The data cover 11 crystals that contain oxygen. Their minimum direct gaps were computed in VASP 6.6.1 at the revTPSS level. Atomic positions and cells were relaxed beforehand with PBE. The mean atomic mass is not a result of the calculations. It follows from the formula.

| crystal | structure | mean atomic mass (u) | minimum direct gap (eV) |
|---|---|---|---|
| Al2O3 | C2/m | 20.39 | 4.76 |
| TiO2 | P4_2/mnm | 26.62 | 1.94 |
| Ga2O3 | R-3c | 37.49 | 2.64 |
| WSiO5 | I4mm | 41.70 | 1.76 |
| LaY2NbO7 | Cmcm | 47.42 | 3.16 |
| SrCu2O2 | I4_1/amd | 49.34 | 1.76 |
| InCu7O4 | C2/m | 51.97 | 0.59 |
| HfSnO4 | Cmmm | 60.20 | 2.25 |
| Ta2O5 | I4/mmm | 63.13 | 1.71 |
| HfO2 | Pca2_1 | 70.16 | 4.66 |
| BaPbSO | R3m | 98.15 | 1.95 |

The mean atomic mass varies without a clear pattern when the crystals are compared by minimum direct gap. TiO2 and BaPbSO agree closely in minimum direct gap, with 1.94 eV and 1.95 eV. They differ clearly in mean atomic mass, with 26.62 u and 98.15 u. Among these crystals, the minimum direct gap is largest for Al2O3 (4.76 eV). It is smallest for InCu7O4 (0.59 eV).